### A table of computed density of states near the Fermi level and work function for films that contain silver

The table lists 6 films that contain silver with their density of states near the Fermi level and work function. We calculated these values with r2SCAN, using VASP. Before computing these properties, we relaxed each structure with LDA.

\begin{tabular}{lrrrr}
\hline
crystal & crystal structure & film & DOS within 0.2 eV of the Fermi level (states/eV per atom) & work function (eV) \\
\hline
Ti2Ag(001) & – & 12 Å, Ti at the surface & 1.45 & 3.97 \\
Ag2F(11-20) & CdI2 type & 5.8 Å & 0.14 & 4.53 \\
HfTiAg(001) & – & 12 Å, Hf at the surface & 0.98 & 4.14 \\
Al2CuAg(110) & P4mm & 6.0 Å & 0.35 & 4.38 \\
MgAg2(001) & Immm & 17.7 Å & 0.29 & 4.11 \\
ZrTiAg(001) & – & 12 Å, Zr at the surface & 0.96 & 4.05 \\
\hline
\end{tabular}

Crystals with a larger work function tend to have a lower density of states near the Fermi level. The trend is not strict. An exception appears for HfTiAg(001) and MgAg2(001). Their work functions are 4.14 eV and 4.11 eV, so the work function of HfTiAg(001) is larger. Their densities of states near the Fermi level are 0.98 states/eV per atom and 0.29 states/eV per atom, so the density of states near the Fermi level of HfTiAg(001) is higher.

At 4.53 eV, Ag2F(11-20) shows the largest work function of the set. Ti2Ag(001) shows the smallest, with 3.97 eV. The mean work function is 4.05 eV over the 3 crystals that contain titanium. It is 4.34 eV over the remaining crystals.